Calculations with rVV10 in VASP 6.6.1 give the effective electron mass and band gap shown here. The set holds 9 crystals that contain magnesium. Each crystal structure was first relaxed with PBEsol, then used in these calculations. The calculations do not give the mean atomic mass. It follows directly from the formula.

| crystal | structure | electron mass (mₑ) | band gap (eV) | mean atomic mass (u) |
|---|---|---|---|---|
| K2MgCl2F2 | I4/mmm | 0.515 | 4.63 | 30.2 |
| MgSc2O4 | spinel | 0.889 | 3.87 | 25.5 |
| Mg2SiGeN4 | Pc | 0.304 | 3.37 | 25.7 |
| Mg4Si2GeSnN8 | P1 | 0.294 | 2.70 | 28.5 |
| SrMgHfTiO6 | Pmm2 | 0.826 | 2.66 | 43.4 |
| Mg2SiSnN4 | Pc | 0.264 | 2.24 | 31.4 |
| MgSc2S4 | spinel | 0.522 | 1.52 | 34.6 |
| MgZnSe2 | P6_3mc | 0.119 | 1.46 | 61.9 |
| MgSc2Se4 | spinel | 0.427 | 1.01 | 61.4 |

Band gap spans from 1.01 eV for MgSc2Se4 to 4.63 eV for K2MgCl2F2. So K2MgCl2F2 has the largest band gap and MgSc2Se4 the smallest band gap. In most cases, the band gap is smaller when the mean atomic mass is higher. This is a tendency, not a law. K2MgCl2F2 goes against this. Its mean atomic mass is higher than that of Mg2SiGeN4, 30.2 u against 25.7 u. Yet its band gap is larger: 4.63 eV against 3.37 eV. Here is a group series: MgSc2O4 3.87 eV, MgSc2S4 1.52 eV, MgSc2Se4 1.01 eV. The band gap decreases from each crystal to the next.